## Crystals of space group Fddd, with formation energy, density and mean nearest-neighbour distance

Listed: formation energy, density and mean nearest-neighbour distance of 12 crystals of space group Fddd, computed with SevenNet-l3i5 in SevenNet. Mean atomic masses are taken from the formulas, not from the calculations.

```json
[
  {"crystal": "Na2SO4", "formation energy (eV/atom)": -1.820, "density (g/cm³)": 2.562, "mean atomic mass (u)": 20.3, "mean nearest-neighbour distance (Å)": 1.74},
  {"crystal": "Na2SeO4", "formation energy (eV/atom)": -1.360, "density (g/cm³)": 3.063, "mean atomic mass (u)": 27.0, "mean nearest-neighbour distance (Å)": 1.88},
  {"crystal": "Na2TeO4", "formation energy (eV/atom)": -1.359, "density (g/cm³)": 3.485, "mean atomic mass (u)": 33.9, "mean nearest-neighbour distance (Å)": 1.99},
  {"crystal": "TiSi2", "formation energy (eV/atom)": -0.581, "density (g/cm³)": 4.063, "mean atomic mass (u)": 34.7, "mean nearest-neighbour distance (Å)": 2.54},
  {"crystal": "VSi2", "formation energy (eV/atom)": -0.502, "density (g/cm³)": 4.652, "mean atomic mass (u)": 35.7, "mean nearest-neighbour distance (Å)": 2.48},
  {"crystal": "Co2B", "formation energy (eV/atom)": -0.276, "density (g/cm³)": 8.157, "mean atomic mass (u)": 42.9, "mean nearest-neighbour distance (Å)": 2.11},
  {"crystal": "K2VAgS4", "formation energy (eV/atom)": -0.970, "density (g/cm³)": 2.773, "mean atomic mass (u)": 45.7, "mean nearest-neighbour distance (Å)": 2.51},
  {"crystal": "ZrSi2", "formation energy (eV/atom)": -0.568, "density (g/cm³)": 4.851, "mean atomic mass (u)": 49.1, "mean nearest-neighbour distance (Å)": 2.66},
  {"crystal": "K2NbAgS4", "formation energy (eV/atom)": -1.021, "density (g/cm³)": 2.897, "mean atomic mass (u)": 50.9, "mean nearest-neighbour distance (Å)": 2.61},
  {"crystal": "Ag2SeO4", "formation energy (eV/atom)": -0.442, "density (g/cm³)": 5.439, "mean atomic mass (u)": 51.2, "mean nearest-neighbour distance (Å)": 1.88},
  {"crystal": "Al2Ru", "formation energy (eV/atom)": -0.738, "density (g/cm³)": 6.102, "mean atomic mass (u)": 51.7, "mean nearest-neighbour distance (Å)": 2.59},
  {"crystal": "HfSi2", "formation energy (eV/atom)": -0.535, "density (g/cm³)": 8.077, "mean atomic mass (u)": 78.2, "mean nearest-neighbour distance (Å)": 2.67}
]
```

A higher density mostly goes with a higher formation energy here. The trend is not followed by Al2Ru and VSi2. The density of Al2Ru is higher (6.102 g/cm³, against 4.652 g/cm³ for VSi2), while the formation energy of Al2Ru, at −0.738 eV/atom, is lower than the −0.502 eV/atom of VSi2. The density increases at each step down the group: TiSi2 4.063 g/cm³, ZrSi2 4.851 g/cm³, HfSi2 8.077 g/cm³.